What follows is a set of 13 point defects in crystals that contain tin, with the maximum gap near the Fermi level and maximum atomic spin moment of each worked out by calculation with HSE06 in VASP 6.6.1. The crystal structures had already been relaxed with r2SCAN before these calculations were made.

| crystal | crystal structure | defect | max. gap near the Fermi level (eV) | max. spin moment of an atom (μB) |
|---|---|---|---|---|
| BaSnO3 | cubic perovskite | Fe-doped, cell of 40 atoms | 1.863 | 3.8 |
| Cu2ZnSnSe4 | I-4 | Mo-doped, cell of 32 atoms | 1.077 | 1.7 |
| Si3Ge2SnN8 | Pm | In-doped, cell of 28 atoms | 2.368 | 0.5 |
| TiCd2SnO6 | R3 | Cd vacancy (site 1 of 2), cell of 39 atoms | 2.715 | 0.4 |
| MgZnSnO4 | Imma | Mg-on-Sn antisite, cell of 28 atoms | 2.448 | 0.4 |
| Si2Ge3SnN8 | Pm | In-doped, cell of 28 atoms | 2.582 | 0.4 |
| SrSnO3 | Imma | 4.17% P | 1.511 | 0.4 |
| PtSn3SeS7 | R3m | As-doped, cell of 48 atoms | 0.869 | 0.3 |
| Sn2O3 | – | Bi-doped, sheet, cell of 30 atoms | 2.562 | 0.2 |
| SnSiO4 | C222_1 | Ga-doped, cell of 24 atoms | 4.261 | 0.2 |
| SnS2 | I-42d | Sb-doped, cell of 30 atoms | 1.389 | 0.1 |
| Ge3Sn3N8 | R-3m | Al-doped, cell of 28 atoms | 1.592 | 0.1 |
| GeSnSe3S | – | 25% Al, sheet | 0.518 | 0.1 |

The maximum gap near the Fermi level and the maximum atomic spin moment show no clear relation to each other here.